Calculations with r2SCAN+D3(BJ), performed in VASP, provide the minimum direct gap, layer spacing and effective hole mass of the 14 sheets that contain sulfur gathered in the following table.

| crystal | form | minimum direct gap (eV) | layer spacing (Å) | hole mass (mₑ) |
|---|---|---|---|---|
| Ga4TeSeS2 | 2 layers | 1.464 | 8.037 | 0.217 |
| ZnPS3 | 2 layers | 2.951 | 6.466 | 0.489 |
| W3MoTeS7 | 2 layers | 1.299 | 6.444 | 1.302 |
| W3SeS5 | 2 layers | 1.619 | 6.315 | 1.035 |
| WS2 | 4 layers | 1.911 | 6.212 | 0.672 |
| WMo3S8 | 2 layers | 1.765 | 6.193 | 1.032 |
| ZrHfSe2S2 | 2 layers | 0.995 | 6.056 | 0.232 |
| HfSn2SeS5 | 2 layers | 1.579 | 6.049 | 0.394 |
| HfPt2S6 | 2 layers | 1.614 | 5.928 | 1.001 |
| ZrHfS4 | 2 layers | 1.473 | 5.882 | 0.280 |
| Pt2Sn2SeS7 | 2 layers | 1.733 | 5.825 | 1.208 |
| TiPt2Se4S2 | 2 layers | 0.642 | 5.824 | 0.362 |
| PtSnS4 | 2 layers | 1.595 | 5.694 | 0.448 |
| SiS2 | 3 layers | 2.415 | 5.547 | 0.623 |

The layer spacing ranges from 5.547 Å for SiS2 to 8.037 Å for Ga4TeSeS2. For these crystals, the layer spacing and the effective hole mass appear to vary independently of one another. With layer spacings of 5.928 Å and 5.882 Å, HfPt2S6 and ZrHfS4 are almost alike in this respect, but their effective hole masses, 1.001 mₑ and 0.280 mₑ, are clearly apart.